# Formation energy and lattice parameter a: values for crystals with the rock-salt structure

Calculations with PET-OMAD-S in UPET supplied the formation energy and lattice parameter a shown below for 13 crystals with the rock-salt structure.

```
crystal,formation energy (eV/atom),a (Å)
RbCl,-1.975,6.5430
InSb,0.005,6.0323
HgTe,-0.066,5.9993
ScTe,-1.192,5.7939
AlSb,0.028,5.6900
InAs,-0.059,5.6561
PdTe,-0.256,5.5180
TiSb,-0.353,5.5168
InP,-0.021,5.4615
HgS,-0.075,5.4472
ScSe,-1.701,5.3960
PtSi,-0.355,4.9882
NbN,-1.183,4.3793
```

No crystal in the table exceeds the formation energy of AlSb, which is 0.028 eV/atom, and none falls below that of RbCl, which is −1.975 eV/atom. Sorting the crystals by formation energy leaves the lattice parameter a without any clear pattern. Close agreement in formation energy between ScTe and NbN (−1.192 eV/atom against −1.183 eV/atom) is not matched in lattice parameter a, where the values are 5.7939 Å and 4.3793 Å.